**Calculated substitution energy and change in volume per atom for nitrogen-doped crystals that contain carbon**

The table below lists the substitution energy and change in volume per atom of 18 nitrogen-doped crystals that contain carbon, all calculated with PBEsol in the unnamed plane-wave code.

```
crystal,crystal structure,defect,substitution energy (eV),change in volume (%)
Cr23C6,Fm-3m,"N-doped, cell of 29 atoms",-0.5,-0.27
Si9C,R3m,"N-doped, cell of 40 atoms",-1.9,1.93
ZrSiC2,P3m1,"N-doped, cell of 48 atoms",-1.2,-0.39
Y2CO,R-3m,"N-doped, cell of 28 atoms",3.6,0.16
Mn3SnC,Pm-3m,"N-doped, cell of 35 atoms",-0.9,-0.33
Ta2WMoC4,Amm2,"N-doped, cell of 24 atoms",-2.0,-0.48
NbSi4C5,Imm2,"N-doped, cell of 50 atoms",-1.3,-0.48
K2PtC2,P-3m1,"N-doped, cell of 30 atoms",-1.0,0.21
Ga2CO,R3m,"N-doped, cell of 28 atoms",1.9,-0.73
ThB2C,R-3m,"N-doped, cell of 24 atoms",1.4,-1.25
TiTaC2,R-3m,"N-doped, cell of 28 atoms",-1.5,-0.33
Ti8C5,R-3m,"N-doped, cell of 52 atoms",-2.3,-0.36
HfWGeC,R3m,"N-doped, cell of 28 atoms",-0.6,-0.22
TiSiC2,P3m1,"N-doped, cell of 48 atoms",-2.7,-0.45
Pt2Si3Sn2C3,P3m1,"N-doped, cell of 40 atoms",-2.7,-0.34
Sc2C,CdI2 type,"N-doped, cell of 27 atoms",-2.7,-1.34
V2AlC,P6_3/mmc,"N-doped, cell of 32 atoms",-1.4,-0.38
SnC,P6_3mc,"N-doped, cell of 48 atoms",-0.6,0.26
```

There is no clear pattern linking the change in volume per atom to the substitution energy in these data. Averaged over the 3 crystals that contain titanium, the substitution energy is −2.2 eV. For the remaining crystals the mean is −0.7 eV.